The table lists minimum optical phonon frequency, effective electron mass and maximum zone-centre phonon frequency without LO shift for 13 crystals that contain tellurium. All values were calculated with PBE in GPAW 26.7.0.

| crystal | min. optical phonon at Γ (cm⁻¹) | electron mass (mₑ) | max. phonon at Γ, no LO shift (cm⁻¹) |
|---|---|---|---|
| Cd2TeS (P-4m2) | 43.16 | 0.06 | 219.25 |
| ZnCdTe2 (R3m) | 35.04 | 0.07 | 165.74 |
| ZnCdTe2 (P3m1) | 34.38 | 0.07 | 162.57 |
| Zn4TeSe3 (P-43m) | 63.80 | 0.09 | 193.34 |
| Zn2TeS (P-4m2) | 67.50 | 0.12 | 251.17 |
| RbLiCu2Te2 (P-3m1) | 25.94 | 0.13 | 264.08 |
| MgZnBeTe3 (P3m1) | 37.34 | 0.14 | 458.17 |
| Na2Li2TeSe (R3m) | 55.89 | 0.26 | 268.28 |
| Zn2Pb2TeSe3 (Fmm2) | 34.68 | 0.28 | 185.47 |
| GeSnTeSe (R3m) | 59.26 | 0.37 | 165.87 |
| Ca4TeCI2 (C2/m) | 50.67 | 0.49 | 426.36 |
| Ba3Te2Se (P-6m2) | 38.68 | 0.54 | 135.09 |
| CsKTe3 (Cmc2_1) | 28.40 | 0.63 | 145.63 |

At 0.63 mₑ, the effective electron mass of CsKTe3 is the largest in the table. The smallest is that of Cd2TeS, at 0.06 mₑ. The effective electron mass and the maximum zone-centre phonon frequency without LO shift vary independently of each other in this set, as far as can be seen. The 3 crystals that contain cadmium have a mean effective electron mass of 0.07 mₑ, the others a mean of 0.30 mₑ.